**Calculated surface energy and work function of films that contain oxygen**

Listed below are the surface energy and work function of 10 films that contain oxygen, as calculated with PBEsol in VASP.

| crystal | crystal structure | film | surface energy (J/m²) | work function (eV) |
|---|---|---|---|---|
| OsO2(001) | rutile | 6.4 Å | 2.3 | 4.17 |
| CuScO2(10-10) | R-3m | 4.6 Å | 2.1 | 4.39 |
| IrO2(100) | rutile | 4.5 Å | 2.1 | 6.03 |
| RuO2(001) | rutile | 6.2 Å | 2.0 | 4.47 |
| VCr2O6(001) | P4_2/mnm | 17.1 Å | 1.5 | 4.54 |
| Zr2CO(110) | P4/mmm | 9.2 Å | 1.5 | 2.77 |
| TaFeO4(001) | P2_1/c | 10.2 Å | 1.2 | 5.76 |
| Pt2GeCO2(010) | Pc | 16.2 Å | 1.0 | 4.66 |
| CuO(101) | P4_2/mmc | 5.1 Å | 0.6 | 5.63 |
| CeBiS2O(100) | P4/nmm | 4.0 Å | 0.4 | 3.84 |

For the crystals considered here, surface energy and work function vary largely independently of each other.